# How crystals that contain tantalum differ in Young's modulus, elastic constant C13 and elastic constant C11

Here are 9 crystals that contain tantalum, with their Young's modulus, elastic constant C13 and elastic constant C11 as calculated with PBEsol using Quantum ESPRESSO.

| crystal | Young's modulus (GPa) | C13 (GPa) | C11 (GPa) |
|---|---|---|---|
| TaWC (P3m1) | 441.0 | 197 | 546.99 |
| ZrTi2TaN4 (P4mm) | 425.6 | 129 | 512.83 |
| TaCo2Ru (P4/mmm) | 365.4 | 206 | 405.22 |
| TaMo2 (CdI2 type) | 279.4 | 201 | 398.31 |
| TaAlPb2O6 (P4/mmm) | 276.6 | 118 | 362.80 |
| TaNbMo2 (P4/mmm) | 245.9 | 155 | 415.00 |
| TaAu (P4/mmm) | 219.2 | 187 | 324.46 |
| TiTaAl2 (P4/mmm) | 183.6 | 99 | 289.12 |
| Rb2KTaO8 (I-42m) | 35.5 | 17 | 78.45 |

As a rule, Young's modulus and elastic constant C13 rise together in this table. The tendency has exceptions, among them TaWC and TaCo2Ru. Although the Young's modulus of TaWC is higher, at 441.0 GPa against 365.4 GPa, its elastic constant C13 is lower: 197 GPa against 206 GPa. A further case is ZrTi2TaN4 set beside TaMo2. Here the higher Young's modulus belongs to ZrTi2TaN4, 425.6 GPa against 279.4 GPa, yet ZrTi2TaN4 comes out with an elastic constant C13 of 129 GPa, which is lower than the 201 GPa of TaMo2. TaCo2Ru tops the list for elastic constant C13 with 206 GPa, while Rb2KTaO8 comes last with 17 GPa. Whether all of these crystals can be made is a question such calculations do not answer, and a few exist only on paper.